### Results for single layers: density of states near the Fermi level and net spin moment per atom

Below are density of states near the Fermi level and net spin moment per atom for 8 single layers, as obtained from calculations with PBEsol in FLEUR MaX-R8.1.

```
crystal   DOS within 0.2 eV of the Fermi level (states/eV per atom)  net moment per atom (μB)
VPtSe2S2                                                      0.385                      0.18
ZrVS4                                                         0.538                      0.15
VSbSe4                                                        0.564                      0.07
VTeS                                                          0.608                      0.23
TiVTe4                                                        0.611                      0.20
NiO                                                           0.739                      0.49
CrSe2                                                         0.847                      0.71
CoICl                                                         1.793                      0.86
```

The largest net spin moment per atom in the table belongs to CoICl (0.86 μB), the smallest to VSbSe4 (0.07 μB). The data show a tendency for net spin moment per atom to increase with density of states near the Fermi level: entries with a higher density of states near the Fermi level mostly have a larger net spin moment per atom. VSbSe4 and VPtSe2S2 do not follow this tendency. VSbSe4 has the higher density of states near the Fermi level (0.564 states/eV per atom against 0.385 states/eV per atom), but its net spin moment per atom is smaller (0.07 μB against 0.18 μB). Of the crystals listed, 5 contain vanadium. Their mean net spin moment per atom is 0.17 μB, against 0.69 μB for the others.